### Crystals that contain oxygen compared by volume per atom and effective electron mass

The table lists the volume per atom and effective electron mass of 14 crystals that contain oxygen, calculated with BLYP in SIESTA. As is usual for BLYP, the volumes are likely to be slightly larger than measured, giving densities slightly too low.

```
crystal             volume per atom (Å³)  electron mass (mₑ)
V2CdO6 (C2/m)                     15.139                3.52
SrLa4PbO8 (Amm2)                  18.771                1.94
NaLaHf2O6 (I-42m)                 13.978                1.74
Ta2O5 (Pbam)                      17.999                0.72
Si2GeSnO8 (P1)                    16.082                0.67
Nb2O5 (Pmmn)                      14.754                0.66
SiGeO4 (Cc)                       15.441                0.65
BaCaHf2O6 (P4/mmm)                14.803                0.51
Ta2O5 (Pmmn)                      14.457                0.48
LiTaO3 (P4/mbm)                   11.877                0.45
Ca2ScNbO6 (P4/mmm)                13.523                0.43
NaTaO3 (P4/mbm)                   12.528                0.43
Ga4GeO8 (C2/m)                    11.866                0.22
CaZn5O6 (Cm)                      13.629                0.21
```

SrLa4PbO8 has the largest volume per atom in the table (18.771 Å³) and Ga4GeO8 the smallest (11.866 Å³). On the whole, the effective electron mass is larger where the volume per atom is larger. SiGeO4 and NaLaHf2O6 go against this: SiGeO4 has the larger volume per atom (15.441 Å³ against 13.978 Å³), yet its effective electron mass is smaller (0.65 mₑ against 1.74 mₑ).